# Table of maximum gap near the Fermi level and maximum atomic spin moment for point defects in crystals that contain oxygen

The table gives calculated values for 7 point defects in crystals that contain oxygen. It shows the maximum gap near the Fermi level and maximum atomic spin moment. We used HSE06 in VASP 6.6.1 for all of them. The structures used here come from an earlier relaxation with LDA.

| crystal | crystal structure | defect | max. gap near the Fermi level (eV) | max. spin moment of an atom (μB) |
|---|---|---|---|---|
| AgTcO4 | I4_1/a | Ag vacancy, cell of 23 atoms | 2.2 | 0.19 |
| La2Si3O9 | P6_3/m | Al-doped, cell of 28 atoms | 5.6 | 0.28 |
| LaYO3 | P3m1 | La vacancy, cell of 29 atoms | 5.0 | 0.31 |
| Ba2CaWO6 | I4/m | Ba vacancy, cell of 29 atoms | 3.3 | 0.53 |
| MgScGaO4 | R3m | Ti-doped, cell of 28 atoms | 4.3 | 0.88 |
| WPbO4 | I4_1/a | W-on-Pb antisite, cell of 24 atoms | 2.3 | 1.73 |
| Li2MnO3 | C2/m | Li vacancy (site 3 of 3), cell of 35 atoms | 3.4 | 2.87 |

The largest maximum gap near the Fermi level belongs to Al-doped La2Si3O9, with 5.6 eV. The smallest maximum gap near the Fermi level belongs to the Ag vacancy in AgTcO4, with 2.2 eV. For these crystals, the maximum gap near the Fermi level does not follow the maximum atomic spin moment in any clear way.